# Minimum direct gaps of crystals that contain selenium

Using VASP at the LDA level, we have calculated the minimum direct gaps of 18 crystals that contain selenium, and the table below sets them side by side. All crystal structures had first been relaxed with r2SCAN+D3(BJ), and the calculations were then carried out on those structures. The mean atomic mass listed in the table follows from the formula of each crystal and does not depend on the calculations.

| crystal | minimum direct gap (eV) | mean atomic mass (u) |
|---|---|---|
| Sb6Te4Se4S (Cm) | 0.264 | 106 |
| Sb2TeSe2 (R-3m) | 0.319 | 106 |
| GaIn3Se3S (P3m1) | 0.347 | 85 |
| GeSn2Se5S (Cm) | 0.424 | 82 |
| Zr3TiSe8 (Pmm2) | 0.525 | 79 |
| In2TeSe (C2/m) | 0.569 | 109 |
| Ga5InSe6 (Cm) | 0.587 | 78 |
| GaInSeS (P-6m2) | 0.609 | 74 |
| AlGa2In3Se3S3 (Cm) | 0.667 | 70 |
| Ga4In2Se3S3 (Cm) | 0.778 | 70 |
| Sn2SeS3 (P2_1/m) | 0.838 | 69 |
| SnSeS (P2_1/m) | 0.870 | 77 |
| Li3AlGa2Se3S3 (Cm) | 0.980 | 43 |
| ZrHf2SeS5 (P3m1) | 0.983 | 76 |
| Ga2SeS (P3m1) | 1.073 | 63 |
| Al8Se5S3 (Cm) | 1.340 | 44 |
| Mo4SeS7 (Cm) | 1.445 | 57 |
| Bi2SeO5 (Aem2) | 2.909 | 72 |

The table suggests that the mean atomic mass generally runs against the minimum direct gap: crystals whose minimum direct gap is larger mostly have a mean atomic mass that is lower. Bi2SeO5 is one case that doesn't fit. Its minimum direct gap of 2.909 eV is larger than the 0.980 eV of Li3AlGa2Se3S3. Its mean atomic mass of 72 u is higher than the 43 u of Li3AlGa2Se3S3. Compare Li3AlGa2Se3S3 with ZrHf2SeS5: their minimum direct gap is almost the same, 0.980 eV against 0.983 eV, while their mean atomic mass stands well apart, 43 u against 76 u. The minimum direct gap ranges from 0.264 eV for Sb6Te4Se4S up to 2.909 eV for Bi2SeO5.